**Table of band gaps for crystals that contain phosphorus**

This table gives the band gaps of 8 crystals that contain phosphorus. The values are results of calculations with vdW-DF-cx in VASP. The crystal structures had been relaxed beforehand with PBEsol. The mean atomic mass is not a result of the calculations. It follows directly from the formula.

```
crystal           band gap (eV)  mean atomic mass (u)
GaAlP2 (R3m)              1.522                    40
Sc3GaP4 (Cm)              1.308                    41
GaIn3P4 (Cm)              0.669                    67
GaIn3AsP3 (Amm2)          0.416                    73
Ta2NbPN2 (Pm)             0.000                    86
Ta2NbAs2P (Pm)            0.000                   106
GaSb3P4 (Cm)              0.000                    70
TaWMoP3 (P-6m2)           0.000                    92
```

We may divide the table into two groups. The 3 crystals that contain tantalum have a mean band gap of 0.000 eV. The others have one of 0.783 eV. On the whole, the band gap is smaller where the mean atomic mass is higher. This is a tendency, not a law. Not every pair follows this. GaIn3AsP3 has a mean atomic mass of 73 u, and GaSb3P4 one of 70 u. The band gap of GaIn3AsP3 is larger, however, at 0.416 eV compared with 0.000 eV.

Such calculations do not settle whether these crystals can all be made. Some have only been described on paper.